This table holds calculated values of the work function and density of states near the Fermi level for 6 films that contain germanium. All calculations used LDA and were run in CP2K. We did not relax the structures with the same method: that step was done with PBEsol.

```
crystal       crystal structure                    film  work function (eV)  DOS within 0.2 eV of the Fermi level (states/eV per atom)
MnNi2Ge(110)            Heusler                   6.1 Å                 4.5                                                      0.553
SiGe2C(100)              Pmn2_1                   9.3 Å                 4.5                                                      0.263
YTiGe(100)               P4/nmm                   4.0 Å                 3.3                                                      1.786
Si4GeC(010)                Imm2                   7.2 Å                 4.9                                                      0.227
LaAlGe(110)                   –  8 Å, Al at the surface                 3.7                                                      0.489
TiSiGe(110)                F222                   6.3 Å                 4.8                                                      0.472
```

As a rule, the work function tends to be smaller where the density of states near the Fermi level is higher. Compare MnNi2Ge(110) and LaAlGe(110): MnNi2Ge(110) has a higher density of states near the Fermi level, 0.553 states/eV per atom against 0.489 states/eV per atom, and still its work function of 4.5 eV is larger than the 3.7 eV of LaAlGe(110).